Table of mean nearest-neighbour distance, maximum zone-centre phonon frequency without LO shift, Young's modulus and Poisson's ratio for crystals that contain magnesium

This table holds calculated values of the mean nearest-neighbour distance, maximum zone-centre phonon frequency without LO shift, Young's modulus and Poisson's ratio for 13 crystals that contain magnesium. The calculations were done in UPET 0.3.1 at the PET-MAD-S 1.6 level.

```
crystal      structure  mean nearest-neighbour distance (Å)  max. phonon at Γ, no LO shift (cm⁻¹)  Young's modulus (GPa)  Poisson's ratio
Mg2Cd2Te3Se        R3m                               2.7294                                   307                  35.36             0.35
MgZn2BeTe4        P3m1                               2.5939                                   457                  56.03             0.29
YMg2            P6/mmm                               3.1337                                   246                  55.84             0.23
MgZrInRu          P4mm                               2.8244                                   288                 116.76             0.26
Ca2MgF6          P-3m1                               2.2044                                   472                  94.64             0.33
Mg4HfN4          P-43m                               2.0918                                   672                 206.61             0.24
CaMgNF           I-4m2                               2.2475                                   550                 135.93             0.24
Mg4TeSe3          P3m1                               2.6018                                   321                  42.64             0.34
La2MgInAg4      P4/mmm                               3.1176                                   164                  16.78             0.45
Mg10TlCd            C2                               3.1285                                   262                  47.86             0.30
MgO           P4_2/mnm                               1.9532                                   616                 111.74             0.34
Mg10GaTl            C2                               3.0944                                   271                  44.97             0.30
MgCd7Se2S6        P3m1                               2.5408                                   369                  42.63             0.38
```

Mg4HfN4 has the highest maximum zone-centre phonon frequency without LO shift of the table, 672 cm⁻¹. At the other end is La2MgInAg4, with 164 cm⁻¹. Crystals with a larger mean nearest-neighbour distance mostly have a lower maximum zone-centre phonon frequency without LO shift, although this is a tendency rather than a strict rule. Not every pair follows this. Although MgZn2BeTe4 has a larger mean nearest-neighbour distance than MgCd7Se2S6 (2.5939 Å against 2.5408 Å), its maximum zone-centre phonon frequency without LO shift is higher (457 cm⁻¹ against 369 cm⁻¹).